We calculated the effective electron mass and minimum direct gap of 7 crystals of two elements with LDA (VWN) in FLEUR, and the results are listed below. Before these calculations, all structures were relaxed with PBEsol.

| crystal | structure | electron mass (mₑ) | minimum direct gap (eV) |
|---|---|---|---|
| HfO2 | I4_1/amd | 0.58 | 4.54 |
| CaF2 | fluorite | 0.54 | 7.29 |
| AlH3 | R-3c | 0.31 | 2.31 |
| BaO2 | I4/mmm | 0.56 | 2.05 |
| Cu2O | Pn-3m | 0.95 | 0.59 |
| K2O | rutile | 0.35 | 0.57 |
| Na2S | antifluorite | 0.27 | 2.32 |

The effective electron mass ranges from 0.27 mₑ for Na2S up to 0.95 mₑ for Cu2O. We looked for a connection between the effective electron mass and the minimum direct gap in these data, but there is no clear one. The 4 crystals that contain oxygen have a mean effective electron mass of 0.61 mₑ. The others average 0.37 mₑ.